Calculated mean nearest-neighbour distance and density of crystals of four elements

The table below lists the mean nearest-neighbour distance and density of 16 crystals of four elements, as calculated with MACE-MPA-0 in MACE. While the other quantities are calculated, the mean atomic mass is fixed by the chemical formula.

<table>
<tr><th>crystal</th><th>mean nearest-neighbour distance (Å)</th><th>mean atomic mass (u)</th><th>density (g/cm³)</th></tr>
<tr><td>WSi2GeO8 (P3)</td><td>1.661</td><td>36.72</td><td>3.32</td></tr>
<tr><td>LuYSi2O7 (C2/c)</td><td>1.750</td><td>39.28</td><td>4.99</td></tr>
<tr><td>Zr2TiGeO8 (C222)</td><td>1.974</td><td>35.91</td><td>4.53</td></tr>
<tr><td>La2TiNiO6 (Fm-3m)</td><td>2.112</td><td>48.04</td><td>6.54</td></tr>
<tr><td>Sr2MgOsO6 (Fm-3m)</td><td>2.126</td><td>48.58</td><td>6.35</td></tr>
<tr><td>La2GaInO6 (P4/mmm)</td><td>2.138</td><td>55.84</td><td>7.01</td></tr>
<tr><td>BaSrTi2O6 (P4/mmm)</td><td>2.145</td><td>41.67</td><td>5.46</td></tr>
<tr><td>BaSrRu2O6 (Fm-3m)</td><td>2.178</td><td>52.31</td><td>6.67</td></tr>
<tr><td>Ba2NbInO6 (P4/mmm)</td><td>2.215</td><td>57.84</td><td>6.39</td></tr>
<tr><td>Ba3ZrSn2O9 (Cmmm)</td><td>2.261</td><td>58.98</td><td>6.56</td></tr>
<tr><td>CrFeNiCu (P4mm)</td><td>2.470</td><td>57.52</td><td>8.28</td></tr>
<tr><td>PdIrRu2Si2 (P-6m2)</td><td>2.497</td><td>92.83</td><td>11.37</td></tr>
<tr><td>Pt6SiGeSn (P-6)</td><td>2.528</td><td>154.43</td><td>15.87</td></tr>
<tr><td>Ti2MoSi4Ge2 (C222)</td><td>2.561</td><td>49.92</td><td>5.72</td></tr>
<tr><td>CsHfCu3Se4 (P-43m)</td><td>2.607</td><td>90.88</td><td>5.13</td></tr>
<tr><td>Zr3Al3Cu2Rh (P-62m)</td><td>2.627</td><td>64.96</td><td>6.28</td></tr>
</table>

The mean nearest-neighbour distance ranges from 1.661 Å for WSi2GeO8 to 2.627 Å for Zr3Al3Cu2Rh. Taken as a whole, the data suggest that a higher mean atomic mass is usually accompanied by a larger mean nearest-neighbour distance. One departure from this pattern concerns Ba2NbInO6 and Ti2MoSi4Ge2. The mean atomic mass of Ba2NbInO6 is higher (57.84 u against 49.92 u), while its mean nearest-neighbour distance is smaller (2.215 Å against 2.561 Å).